**Table of effective hole mass, Poisson's ratio and minimum direct gap for crystals that contain iodine**

Below are effective hole mass, Poisson's ratio and minimum direct gap for 14 crystals that contain iodine. Every value comes from r2SCAN calculations done in VASP.

```
crystal	structure	hole mass (mₑ)	Poisson's ratio	minimum direct gap (eV)
CsI	rock salt	1.335	0.31	4.457
KTlI2	P-3m1	1.168	0.32	3.422
KI	rock salt	1.105	0.27	4.576
CsI	CsCl type	1.008	0.25	4.579
CsPbI3	Pnma	0.997	0.29	2.921
KI	CsCl type	0.852	0.29	4.405
LiI	rock salt	0.825	0.23	5.232
NaI	rock salt	0.815	0.26	4.487
TlI	CsCl type	0.597	0.31	2.481
Cu2HgI4	I-42m	0.524	0.31	0.880
CuI	zinc blende	0.479	0.33	1.679
InI	CsCl type	0.278	0.34	1.530
CsPbI3	P4/mbm	0.227	0.32	1.833
CsSnI3	cubic perovskite	0.046	0.29	0.506
```

Set side by side, Poisson's ratio and minimum direct gap mostly run against each other, a higher Poisson's ratio going with a smaller minimum direct gap. Compared with CsSnI3, KTlI2 has a higher Poisson's ratio, 0.32 against 0.29, and nevertheless a larger minimum direct gap, 3.422 eV against 0.506 eV.

At the top of the range sits InI, with a Poisson's ratio of 0.34. LiI is at the bottom with 0.23. Down one group of the periodic table: LiI 0.23, NaI 0.26, KI (rock salt) 0.27. The Poisson's ratio goes up with each step.